### Table of defect formation energy and maximum gap near the Fermi level for point defects in crystals that contain silicon

Below are 13 point defects in crystals that contain silicon with their defect formation energy and maximum gap near the Fermi level, each calculated with PBEsol using Quantum ESPRESSO.

| crystal | crystal structure | defect | defect formation energy (eV) | max. gap near the Fermi level (eV) |
|---|---|---|---|---|
| Si5Ge | I-4m2 | Cu interstitial, cell of 31 atoms | 1.33 | 0.21 |
| Si3Ge5 | Cm | Ge-on-Si antisite (site 2 of 3), cell of 32 atoms | -0.04 | 0.45 |
| SiGeSn2O8 | Pm | Sn-on-Ge antisite, cell of 48 atoms | 0.10 | 1.66 |
| SnSiO4 | Cmmm | Si-on-Sn antisite, −1% biaxial strain in the (001) plane, cell of 24 atoms | -2.82 | 2.13 |
| TiSiC2 | P3m1 | C-on-Si antisite, cell of 36 atoms | 4.65 | 0.85 |
| Si3Ge3N8 | R3 | Ge interstitial, cell of 29 atoms | 8.08 | 1.30 |
| Mg2SiSnN4 | I-4 | Mg vacancy (site 1 of 2), cell of 31 atoms | 6.60 | 1.49 |
| Si3SnO8 | C2 | Sn interstitial, cell of 25 atoms | 0.71 | 2.96 |
| Ru4Si3Ge | R3 | H interstitial, cell of 33 atoms | 0.53 | 0.22 |
| Si2Ge3SnN8 | Pm | Sn-on-Si antisite (site 1 of 2), cell of 28 atoms | 4.21 | 2.05 |
| HfSiSn2O8 | Cmm2 | O vacancy (site 4 of 4), cell of 23 atoms | 4.20 | 1.60 |
| SiC5 | P3m1 | C interstitial, +0.75% biaxial strain in the (0001) plane, cell of 55 atoms | 4.61 | 0.71 |
| ZnSiN2 | R3m | O interstitial, cell of 29 atoms | 0.01 | 1.53 |

The table places the Sn interstitial in Si3SnO8 at the top in maximum gap near the Fermi level with 2.96 eV and the Cu interstitial in Si5Ge at the bottom with 0.21 eV. The table reveals no clear link between the maximum gap near the Fermi level and the defect formation energy.

Each defect is neutral, and its energy counts atoms as exchanged with the pure elements.